The density, band gap and volume per atom below were calculated for 13 crystals that contain indium with LDA, using CP2K. Mean atomic masses are fixed by the formulas and need no calculation.

| crystal | structure | density (g/cm³) | band gap (eV) | mean atomic mass (u) | volume per atom (Å³) |
|---|---|---|---|---|---|
| YAlInN3 | I4mm | 6.4 | 0.9 | 45 | 11.8 |
| YScIn2N4 | P3m1 | 5.7 | 0.8 | 52 | 15.2 |
| ScGa2InN4 | P2/m | 7.0 | 0.7 | 44 | 10.5 |
| Ga2In3P5 | R3m | 4.7 | 0.5 | 64 | 22.8 |
| GaInCu2O4 | C2/m | 6.5 | 0.4 | 47 | 12.1 |
| AlIn2SbN2 | I-4m2 | 6.3 | 0.0 | 68 | 17.8 |
| InAgS2 | P3m1 | 5.1 | 0.0 | 72 | 23.5 |
| In4Se3S3 | P2/m | 5.6 | 0.0 | 79 | 23.4 |
| Al2In2SbAs3 | Amm2 | 5.0 | 0.0 | 79 | 26.3 |
| AlInPI | P4mm | 4.8 | 0.0 | 75 | 25.9 |
| In5As3P2 | C2 | 5.4 | 0.0 | 86 | 26.5 |
| In2NiCu4Ag | Pm | 9.8 | 0.0 | 81 | 13.8 |
| ZnIn3Se3S | Pm-3m | 6.5 | 0.0 | 85 | 21.7 |

- A higher density tends to go with a smaller volume per atom.
- Against this tendency, the density of In5As3P2 exceeds that of Ga2In3P5 (5.4 g/cm³ against 4.7 g/cm³), while its volume per atom is larger: 26.5 Å³ against 22.8 Å³.
- Heavier atoms make In5As3P2 the denser crystal: 86 u on average, against 64 u for Ga2In3P5. That more than offsets its larger volume per atom.
- A further exception is In2NiCu4Ag against YAlInN3: its density is higher (9.8 g/cm³ against 6.4 g/cm³), but its volume per atom is larger (13.8 Å³ against 11.8 Å³).
- The mean atomic mass explains it. In2NiCu4Ag averages 81 u per atom against 45 u for YAlInN3, enough to make it the denser of the two although its volume per atom is larger.